**Degree of spin polarisation near the Fermi level and volume per atom of crystals that contain nitrogen**

This entry recorded the degree of spin polarisation near the Fermi level and volume per atom of 8 crystals that contain nitrogen. All values were calculated at the PBE level with VASP 6.6.1.

\begin{tabular}{lrrr}
\hline
crystal & structure & degree of spin polarisation (\%) & volume per atom (Å³) \\
\hline
HfVN2 & P-3m1 & 19 & 10.6 \\
ZrCr2N3 & Immm & 28 & 10.1 \\
Co3InN & Pm-3m & 31 & 11.4 \\
Mn3InN & Pm-3m & 33 & 11.7 \\
VN & zinc blende & 56 & 11.0 \\
MgCoGe2N4 & Cm & 72 & 13.5 \\
MgMnGe2N4 & Cm & 81 & 13.6 \\
PrN & rock salt & 90 & 16.3 \\
\hline
\end{tabular}

Crystals with a larger volume per atom tended to have a higher degree of spin polarisation near the Fermi level as well. Not every crystal followed this tendency. HfVN2, with a volume per atom of 10.6 Å³, had a larger volume per atom than ZrCr2N3 (10.1 Å³), yet its degree of spin polarisation near the Fermi level of 19 % was lower than the 28 % of ZrCr2N3. Of the crystals listed, PrN had the highest degree of spin polarisation near the Fermi level, 90 %, and HfVN2 had the lowest degree of spin polarisation near the Fermi level, 19 %.